### Density, band gap and volume per atom of crystals that contain caesium

The table below lists the density, band gap and volume per atom of 10 crystals that contain caesium. All values were calculated with PBEsol in VASP 6.6.1.

<table>
<tr><th>crystal</th><th>density (g/cm³)</th><th>band gap (eV)</th><th>volume per atom (Å³)</th></tr>
<tr><td>Cs2InTlH6 (Fm-3m)</td><td>5.54</td><td>0.000</td><td>17.7</td></tr>
<tr><td>CsTiBr3 (P6_3/mmc)</td><td>4.67</td><td>0.000</td><td>29.9</td></tr>
<tr><td>CsI3 (I4/mmm)</td><td>5.21</td><td>0.000</td><td>40.9</td></tr>
<tr><td>Cs2AgBiI2Br4 (I4/mmm)</td><td>5.12</td><td>0.814</td><td>37.5</td></tr>
<tr><td>CsRbAu2O4 (Amm2)</td><td>6.10</td><td>1.470</td><td>23.0</td></tr>
<tr><td>CsRbO2 (Pmmm)</td><td>4.42</td><td>1.781</td><td>23.5</td></tr>
<tr><td>Cs2O (antifluorite)</td><td>5.27</td><td>1.797</td><td>29.6</td></tr>
<tr><td>Cs4IClF2 (P4/m)</td><td>4.33</td><td>3.185</td><td>35.1</td></tr>
<tr><td>Cs3BiBr6 (Fm-3m)</td><td>3.88</td><td>3.345</td><td>46.5</td></tr>
<tr><td>CsLiF2 (P4/mmm)</td><td>3.53</td><td>3.823</td><td>20.9</td></tr>
</table>

The highest density is found for CsRbAu2O4 and the lowest for CsLiF2, with values of 6.10 g/cm³ and 3.53 g/cm³. As a rough trend, the density is lower for crystals whose band gap is larger. CsRbAu2O4 departs from this tendency: its band gap is larger than that of CsTiBr3 (1.470 eV against 0.000 eV), yet its density is higher (6.10 g/cm³ against 4.67 g/cm³).